## Density of states at the Fermi level and Fermi velocity of crystals that contain vanadium

The values of density of states at the Fermi level and Fermi velocity below were calculated, not measured. They cover 6 crystals that contain vanadium and were obtained with PBEsol in CP2K. The mean atomic mass is not a result of the calculations. It follows from the formula.

```
crystal  structure  DOS at the Fermi level (states/eV per atom)  mean Fermi velocity (×10⁵ m/s)  mean atomic mass (u)
VB       rock salt                                         0.27                            4.30                  30.9
VC       rock salt                                         0.55                            4.79                  31.5
VSi      rock salt                                         0.98                            3.69                  39.5
VAgSe2        R-3m                                         1.04                            1.57                  79.2
VO       rock salt                                         1.14                            4.55                  33.5
HfVNi2      P4/mmm                                         1.34                            2.56                  86.7
```

HfVNi2 has the highest density of states at the Fermi level in the table, at 1.34 states/eV per atom. VB has the lowest, at 0.27 states/eV per atom. As a tendency, a higher mean atomic mass goes with a higher density of states at the Fermi level. VSi and VO go against the tendency. The mean atomic mass is higher for VSi, at 39.5 u against 33.5 u. Its density of states at the Fermi level is still lower, at 0.98 states/eV per atom against 1.14 states/eV per atom.